Calculated surface energy and mean nearest-neighbour distance for films with (11-20) faces

The table gives calculated values of the surface energy and mean nearest-neighbour distance for 13 films with (11-20) faces. The calculations were done in LAMMPS with rigid-ion Morse.

```
crystal         crystal structure    film  surface energy (J/m²)  mean nearest-neighbour distance (Å)
AlCuO2(11-20)            P6_3/mmc   5.8 Å                    1.3                                 1.79
ZnGeO3(11-20)                 R-3  10.1 Å                    1.9                                 1.84
CuScO2(11-20)                R-3m   8.0 Å                    1.2                                 1.90
Sc2O3(11-20)                  R3m  10.2 Å                    1.3                                 2.03
Mg3ZnO4(11-20)               P3m1   8.2 Å                    1.3                                 1.95
ScAlO3(11-20)                 R3c  10.1 Å                    2.1                                 1.83
MgZn2O3(11-20)               P3m1   9.6 Å                    1.3                                 1.93
MgSnO3(11-20)                 R-3   5.2 Å                    1.8                                 1.98
MgZnO2(11-20)                P3m1   6.6 Å                    1.3                                 1.93
CaZnO2(11-20)                R-3m   4.8 Å                    1.4                                 2.16
MnZnO2(11-20)               P-6m2   3.6 Å                    1.0                                 2.03
MgNiO2(11-20)                R-3m   4.5 Å                    2.1                                 2.06
MgO(11-20)               wurtzite  16.5 Å                    1.3                                 1.97
```

No clear tendency links the surface energy to the mean nearest-neighbour distance in these results. Among these crystals, the mean nearest-neighbour distance is largest for CaZnO2(11-20) (2.16 Å) and smallest for AlCuO2(11-20) (1.79 Å).